Selected films that contain oxygen: calculated net spin moment per atom, band gap and surface energy

The 8 films that contain oxygen below are listed with their net spin moment per atom, band gap and surface energy, computed by PBE in SIESTA.

```json
[
  {"crystal": "Fe2NiO3(001)", "crystal structure": "I4/mmm", "film": "13.0 Å", "net moment per atom (μB)": 1.662, "band gap (eV)": 0.00, "surface energy (J/m²)": 0.409},
  {"crystal": "LiMnAsO4(100)", "crystal structure": "I-4", "film": "12.4 Å", "net moment per atom (μB)": 0.714, "band gap (eV)": 1.57, "surface energy (J/m²)": 0.619},
  {"crystal": "VCrO4(110)", "crystal structure": "I4_1md", "film": "6.8 Å", "net moment per atom (μB)": 0.500, "band gap (eV)": 0.26, "surface energy (J/m²)": 0.674},
  {"crystal": "VO2(100)", "crystal structure": "P4_2/mnm", "film": "4.5 Å", "net moment per atom (μB)": 0.333, "band gap (eV)": 0.00, "surface energy (J/m²)": 0.733},
  {"crystal": "NaFeO2(11-20)", "crystal structure": "R-3m", "film": "6.1 Å", "net moment per atom (μB)": 0.750, "band gap (eV)": 0.00, "surface energy (J/m²)": 0.745},
  {"crystal": "TiTaO4(010)", "crystal structure": "Cmmm", "film": "3.4 Å", "net moment per atom (μB)": 0.167, "band gap (eV)": 0.25, "surface energy (J/m²)": 0.877},
  {"crystal": "CrMoO4(100)", "crystal structure": "Cmmm", "film": "6.5 Å", "net moment per atom (μB)": 0.416, "band gap (eV)": 0.00, "surface energy (J/m²)": 0.929},
  {"crystal": "NiAs2O6(11-20)", "crystal structure": "P-31m", "film": "9.7 Å", "net moment per atom (μB)": 0.222, "band gap (eV)": 0.80, "surface energy (J/m²)": 1.109}
]
```

NiAs2O6(11-20) has the highest surface energy in the table, 1.109 J/m². The lowest is that of Fe2NiO3(001), 0.409 J/m². Crystals with a higher surface energy tend to have a smaller net spin moment per atom. Counter to this, NaFeO2(11-20) combines a higher surface energy than VCrO4(110) (0.745 J/m² against 0.674 J/m²) with a larger net spin moment per atom (0.750 μB against 0.500 μB).